**Calculated values of elastic constant C13, elastic constant C12 and mean nearest-neighbour distance for crystals of four elements**

The table collects the calculated elastic constant C13, elastic constant C12 and mean nearest-neighbour distance of 18 crystals of four elements, obtained with PET-MAD-S 1.6 as implemented in UPET.

```
crystal	C13 (GPa)	C12 (GPa)	mean nearest-neighbour distance (Å)
NbMo3C2N2 (P3m1)	155	155.75	2.168
TaNb2VN4 (P3m1)	112	144.79	2.181
HfWSiC (R3m)	150	115.00	2.289
TiTaAlRu (P4mm)	123	101.28	2.693
La2VMoN4 (P-6m2)	124	100.43	2.245
Ba2HfNbO6 (P4/mmm)	88	78.71	2.229
La2Al3Ga3Pt4 (P6/mmm)	68	69.00	2.709
GaCd2CuS4 (I-42m)	61	56.49	2.365
Li2Be2SbAs (P-6m2)	10	53.14	2.499
Cd5Hg3SeS7 (P3m1)	42	51.02	2.559
InB5Sb4As2 (P3m1)	44	44.18	2.218
Al5SbAsP3 (R3m)	36	43.72	2.415
AlGaIn2Sb4 (I-42m)	35	34.65	2.718
CaZn2SbP (P3m1)	32	34.39	2.621
MgBeHg2Te4 (P3m1)	26	32.07	2.679
Ba2ZrHfSe6 (P-3m1)	13	29.81	2.855
KSr2AsBr2 (P-6m2)	16	19.60	3.206
NaYTeSe (R3m)	18	18.84	2.984
```

Values of the mean nearest-neighbour distance range from 2.168 Å for NbMo3C2N2 to 3.206 Å for KSr2AsBr2. In most cases, the elastic constant C12 is lower where the mean nearest-neighbour distance is larger. An exception to this tendency is provided by TiTaAlRu and InB5Sb4As2: TiTaAlRu has the larger mean nearest-neighbour distance of the two (2.693 Å against 2.218 Å), yet its elastic constant C12 (101.28 GPa) is higher than that of InB5Sb4As2 (44.18 GPa). For La2VMoN4 and InB5Sb4As2, the mean nearest-neighbour distance is almost identical (2.245 Å against 2.218 Å), whereas the elastic constant C12 differs clearly (100.43 GPa against 44.18 GPa).